# Formation energy, volume per atom and band gap of crystals of space group P-4m2

Here are the formation energy, volume per atom and band gap for 15 crystals of space group P-4m2. All values were calculated with revPBE, using SIESTA 5.4.2.

```
crystal      formation energy (eV/atom)  volume per atom (Å³)  band gap (eV)
Al2Ni2CuIr                      -0.0990                  15.6           0.00
Al2CuPt2Ir                      -0.2789                  17.5           0.00
HfTaO4                          -2.7536                  11.2           0.00
CoNi3PdPt3                      -0.0645                  13.6           0.00
Al2PN                           -0.7371                  15.3           0.00
Ge3C                             0.5776                  18.3           0.00
Ba3Sr3Pb2S2                     -1.1141                  41.3           0.00
HfMoN2F2                        -1.6102                  11.4           0.15
InBN2                            0.0404                  10.4           0.78
ScInN2                          -0.8056                  15.7           1.25
HfSnO4                          -2.3075                  12.0           1.48
HfTiN2F2                        -2.1751                  11.1           2.21
HfTiO4                          -3.0599                  11.0           2.34
ZrHfN2F2                        -2.4110                  11.9           3.33
ZrHfO4                          -3.3316                  11.7           4.18
```

Crystals with a higher formation energy mostly have a smaller band gap. Compare ScInN2 and HfTaO4: the formation energy is higher for ScInN2 (-0.8056 eV/atom, against -2.7536 eV/atom), but the band gap is larger (1.25 eV, against 0.00 eV). If you separate the 7 crystals that contain hafnium from the others, the mean band gap comes to 1.96 eV for them and 0.25 eV for the rest. Measured band gaps are usually larger than those calculated with revPBE. Measured volumes are usually slightly smaller than those from revPBE, so the calculated densities tend to be slightly low. These results don't settle whether the crystals can be made. Some of them exist only on paper.